Computed elastic constant C44, elastic constant C12 and transverse speed of sound of crystals of space group P4mm

For 12 crystals of space group P4mm, the elastic constant C44, elastic constant C12 and transverse speed of sound were computed with UPET using PET-OMat-S. The values are collected in the table below.

```
crystal,C44 (GPa),C12 (GPa),transverse speed of sound (km/s)
Ti2CuRh,88,126.09,2.768
MnCoPt6,98,170.96,2.046
Ni2PdPt,106,135.60,2.340
Ta3V3N4,40,255.89,2.905
Ba2TiSnO6,91,70.99,3.610
AlGaNiRu,89,130.65,3.166
Fe2PdPt,61,88.62,1.697
FeCo2Pd,95,69.53,2.710
NaLiCu2Se2,18,12.38,1.842
MnFe4Co2Ni3,115,17.99,2.987
Hf2WMoN4,75,274.97,3.061
CrAlInCu,61,56.10,2.634
```

The highest transverse speed of sound in the table, 3.610 km/s, belongs to Ba2TiSnO6, whereas Fe2PdPt has the lowest, 1.697 km/s. No clear relation between transverse speed of sound and elastic constant C44 emerges from this table. Averaged over the 3 crystals that contain platinum, the transverse speed of sound is 2.028 km/s, whereas the others average 2.854 km/s.